**Worked example: density, elastic constant C44, elastic constant C13 and elastic constant C33 of crystals that contain palladium**

The table below lists the density, elastic constant C44, elastic constant C13 and elastic constant C33 of 6 crystals that contain palladium, all calculated with PBEsol in VASP.

```
crystal            density (g/cm³)  C44 (GPa)  C13 (GPa)  C33 (GPa)
Pd6SiGe2 (P-6)              10.326       92.0        166      180.0
Zr2NiPd (P4/mmm)             8.500       22.5        152      165.1
NiPdSi2 (P4mm)               7.235      101.2        136      334.0
LaAl3Pd2 (P6/mmm)            6.577       59.7         83      215.4
BaPd2SbP (P4mm)              7.399       29.6         41       71.3
K4PdPt (R-3m)                3.499        8.2         11       22.1
```

No crystal in the table exceeds the density of Pd6SiGe2, which is 10.326 g/cm³, and none falls below that of K4PdPt, which is 3.499 g/cm³. Crystals with a higher elastic constant C13 tend, on the whole, to have a higher density as well. Compare NiPdSi2 with BaPd2SbP. The elastic constant C13 of NiPdSi2 is higher (136 GPa against 41 GPa), while its density is lower (7.235 g/cm³ against 7.399 g/cm³).